# Crystals of space group F-43m: minimum direct gaps

For 6 crystals of space group F-43m, the minimum direct gaps were calculated with revTPSS in VASP. The results are listed in the table below. The structures used here come from an earlier relaxation with PBEsol. The mean atomic masses are determined by the formulas, not by the calculations.

| crystal | mean atomic mass (u) | minimum direct gap (eV) |
|---|---|---|
| LiLu4AlSe8 | 98 | 0.76 |
| CaSeO4 | 31 | 3.10 |
| NaLaTaAlO6 | 47 | 3.42 |
| SrSeO4 | 38 | 3.43 |
| BaSeO4 | 47 | 3.85 |
| BaSrZrSnO6 | 53 | 4.50 |

No crystal in the table exceeds the minimum direct gap of BaSrZrSnO6, which is 4.50 eV, and none falls below that of LiLu4AlSe8, which is 0.76 eV. Sorted by minimum direct gap, the crystals show no systematic order in mean atomic mass. The members of the series CaSeO4 3.10 eV, SrSeO4 3.43 eV, BaSeO4 3.85 eV differ in a single element, taken from successive periods of one group. The minimum direct gap grows from each member to the next.